**Mean nearest-neighbour distance and surface energy calculated for films with (10-10) faces**

For 12 films with (10-10) faces we calculated the mean nearest-neighbour distance and surface energy with PET-OMat-S+D3(BJ), using UPET. The results are collected in the table below.

\begin{tabular}{lrrrr}
\hline
crystal & crystal structure & film & mean nearest-neighbour distance (Å) & surface energy (J/m²) \\
\hline
GaSb(10-10) & wurtzite & 11.4 Å & 2.64 & 0.59 \\
ZnS(10-10) & wurtzite & 10.0 Å & 2.28 & 0.63 \\
AlAs(10-10) & wurtzite & 10.4 Å & 2.42 & 0.87 \\
Zn2SeS(10-10) & P6\_3mc & 3.4 Å & 2.29 & 0.47 \\
ZnTe(10-10) & P6\_3mc & 7.4 Å & 2.57 & 0.50 \\
MgCd2Se3(10-10) & P6\_3mc & 7.5 Å & 2.57 & 0.45 \\
HfSiC2(10-10) & P6\_3mc & 14.6 Å & 1.93 & 1.40 \\
CdSe(10-10) & wurtzite & 14.9 Å & 2.62 & 0.41 \\
Ga3As2P(10-10) & P6\_3mc & 3.4 Å & 2.37 & 0.64 \\
GaAs(10-10) & wurtzite & 13.8 Å & 2.44 & 0.72 \\
Cd6Te5Se(10-10) & P31m & 6.9 Å & 2.75 & 0.35 \\
InN(10-10) & wurtzite & 6.2 Å & 2.09 & 1.42 \\
\hline
\end{tabular}

In general, the surface energy tends to be lower where the mean nearest-neighbour distance is larger. The comparison of AlAs(10-10) with ZnS(10-10) runs counter to this trend. Although AlAs(10-10) has the larger mean nearest-neighbour distance of the two (2.42 Å against 2.28 Å), its surface energy is higher (0.87 J/m² against 0.63 J/m²).